# Mean nearest-neighbour distance, density and maximum atomic spin moment, crystals of four elements

Mean nearest-neighbour distance, density and maximum atomic spin moment were calculated for 12 crystals of four elements with PBE in the unnamed code and are collected below.

```
crystal      structure  mean nearest-neighbour distance (Å)  density (g/cm³)  max. spin moment of an atom (μB)
Eu2MnCrSb4        Imm2                               2.9647            7.230                              6.74
Na4MnTe2Cl2     I4/mmm                               2.7618            3.247                              4.41
LuMnCoSi2        I-4m2                               2.4423            7.766                              1.72
Zn2CrAl3S8        R-3m                               2.3712            3.383                              2.64
V3Co2NiSi3        P3m1                               2.3365            5.620                              0.34
CdNi3Ge4S8          Pm                               2.2695            3.876                              0.38
Gd4LuSc3O12        P-1                               2.1465            7.175                              6.79
NdGdV2O6        P4/mmm                               2.0784            7.263                              6.71
Sr2RuGeO6         I4/m                               2.0625            6.145                              1.04
Li4MnCo3O8        R-3m                               1.9862            4.828                              1.98
ZnCdCu2F8         Cccm                               1.9802            5.270                              0.71
LaGdV2O8         I-4m2                               1.8404            4.929                              6.84
```

Range of maximum atomic spin moment: from 0.34 μB for V3Co2NiSi3 to 6.84 μB for LaGdV2O8. The table gives no clear link between density and maximum atomic spin moment. Averaged over the 3 crystals that contain gadolinium, the maximum atomic spin moment is 6.78 μB. Over the rest it is 2.22 μB. The results do not establish that all these crystals can be prepared. Several may exist only on paper.